Table of maximum lasting d-shell moment, quasiparticle mass enhancement and Sommerfeld coefficient for crystals of three elements

Using w2dynamics 1.1.5 on the bands of Quantum ESPRESSO 7.5 with PBEsol+DMFT, we calculated the maximum lasting d-shell moment, quasiparticle mass enhancement and Sommerfeld coefficient for 13 crystals of three elements. The table shows what came out. The crystal structures had been relaxed with r2SCAN before these calculations. DMFT describes the paramagnet at 600 K.

| crystal | max. lasting moment of a d shell (μB) | mass enhancement | Sommerfeld coefficient γ (mJ/(K²·mol of atoms)) |
|---|---|---|---|
| TiAl3Ni2 (P4/mmm) | 0.3 | 1.238 | 1.57 |
| TaWMo4 (Cmmm) | 0.1 | 1.061 | 1.25 |
| Zr2NbN3 (P-3m1) | 0.1 | 1.053 | 0.91 |
| IrRuO4 (I4_1md) | 0.3 | 1.253 | 1.74 |
| Zr2RuN3 (P-3m1) | 0.0 | 1.020 | 0.84 |
| NbMoB4 (P6/mmm) | 0.1 | 1.093 | 1.06 |
| LuInCo2 (Pmma) | 0.9 | 2.422 | 13.91 |
| Ni2PtSi4 (R-3m) | 0.0 | 1.043 | 0.64 |
| Ni3Sn2Sb (P6/mmm) | 0.1 | 1.219 | 1.71 |
| NbAl5Pt2 (I4/mmm) | 0.2 | 1.065 | 1.23 |
| In3Ru2Pb (Pmmm) | 0.1 | 1.134 | 1.54 |
| Pd4SiGe (P4/mmm) | 0.0 | 1.020 | 0.81 |
| CoNiPt2 (P4/mmm) | 1.6 | 3.071 | 19.69 |

Crystals with a larger Sommerfeld coefficient mostly have a larger quasiparticle mass enhancement as well. TaWMo4 and NbMoB4 go against this. Although TaWMo4 has the larger Sommerfeld coefficient of the two, 1.25 mJ/(K²·mol of atoms) against 1.06 mJ/(K²·mol of atoms), its quasiparticle mass enhancement is smaller, 1.061 against 1.093.